# Comparing mean nearest-neighbour distance and density across crystals of space group Cm

The following table covers 11 crystals of space group Cm. It shows their calculated mean nearest-neighbour distance and density, obtained with SevenNet-0+D3(BJ) in SevenNet. Unlike the other columns, the mean atomic mass was not computed. It is simply read off from the formula.

```
crystal,mean atomic mass (u),mean nearest-neighbour distance (Å),density (g/cm³)
HgCdTe2,142.05,2.8287,6.73
In2Te3,122.49,2.7986,5.82
MnCdTe2,105.64,2.7233,5.42
Ga3In3Se4S2,77.80,2.5002,4.96
GaInP2,61.62,2.4089,4.51
HfSnO4,60.20,1.9962,6.90
TaIn2SbO8,55.03,2.0035,7.02
ZnSnO2,54.02,2.0853,5.58
Y3Ga2In3N8,53.92,2.2409,7.06
Al2GaAs2P,50.75,2.3906,3.85
GaAlN2,31.18,1.9061,4.74
```

Sorting the rows by mean atomic mass reveals a pattern. Crystals whose mean atomic mass is higher tend to have a mean nearest-neighbour distance that is larger, though not in every case. HfSnO4 and Al2GaAs2P go against this tendency. HfSnO4 has the higher mean atomic mass of the two (60.20 u and 50.75 u), but its mean nearest-neighbour distance of 1.9962 Å is smaller than that of Al2GaAs2P, which is 2.3906 Å. HgCdTe2 has the largest mean nearest-neighbour distance in the table, 2.8287 Å. At the other end, GaAlN2 has the smallest mean nearest-neighbour distance, 1.9061 Å.